We calculated the refractive index at 589 nm, volume per atom and extinction coefficient at 193 nm of 18 crystals of three elements with r2SCAN+rVV10 in VASP. The table reports the results.

\begin{tabular}{lrrr}
\hline
crystal & refractive index at 589 nm & volume per atom (Å³) & extinction coefficient at 193 nm \\
\hline
Lu3ScSb4 (Pm-3m) & 3.7 & 27.2 & 2.05 \\
PdGeTe3 (C2/m) & 3.6 & 30.3 & 1.95 \\
Ga2TeS2 (I4\_1md) & 2.9 & 25.3 & 1.94 \\
Cd3HgS4 (Pm-3m) & 3.2 & 20.3 & 1.86 \\
CdHgS2 (P4/mmm) & 3.4 & 20.5 & 1.72 \\
Sc2Ge2O5 (P-3m1) & 2.7 & 12.9 & 1.68 \\
In2Ge2O5 (P-3m1) & 2.9 & 13.3 & 1.58 \\
ScFeO3 (P4mm) & 2.6 & 11.9 & 1.56 \\
GePb5O8 (P-1) & 2.7 & 15.9 & 1.47 \\
SnPb5O8 (P-1) & 2.5 & 17.7 & 1.40 \\
SiPb5O8 (P-1) & 2.7 & 15.4 & 1.38 \\
Mn3MoO6 (R-3) & 1.7 & 11.4 & 1.15 \\
Mn3WO6 (R-3) & 2.1 & 11.7 & 0.95 \\
Ge3SnO6 (R3) & 2.2 & 14.2 & 0.84 \\
LaFeO3 (P4mm) & 2.7 & 11.9 & 0.81 \\
Mn3TeO6 (R-3) & 2.1 & 12.0 & 0.73 \\
KCdF3 (cubic perovskite) & 1.5 & 16.8 & 0.28 \\
RbCdF3 (cubic perovskite) & 1.5 & 17.1 & 0.23 \\
\hline
\end{tabular}

The extinction coefficient at 193 nm broadly follows the refractive index at 589 nm. Compare LaFeO3 with SnPb5O8. The refractive index at 589 nm is 2.7 for LaFeO3 and 2.5 for SnPb5O8. The extinction coefficient at 193 nm, however, is 0.81 for LaFeO3 and 1.40 for SnPb5O8, so it is lower for LaFeO3.

The tendency also fails for SiPb5O8 and ScFeO3. The refractive index at 589 nm is higher for SiPb5O8 (2.7) than for ScFeO3 (2.6). The extinction coefficient at 193 nm, by contrast, is lower for SiPb5O8 (1.38) than for ScFeO3 (1.56). The extinction coefficient at 193 nm is highest for Lu3ScSb4 (2.05). It is lowest for RbCdF3 (0.23). In the series SiPb5O8 1.38, GePb5O8 1.47, SnPb5O8 1.40, in which one element descends its group, the extinction coefficient at 193 nm rises at some steps and falls at others. Of the crystals in the table, 3 contain sulfur. Their extinction coefficient at 193 nm averages 1.84, against 1.20 for the others.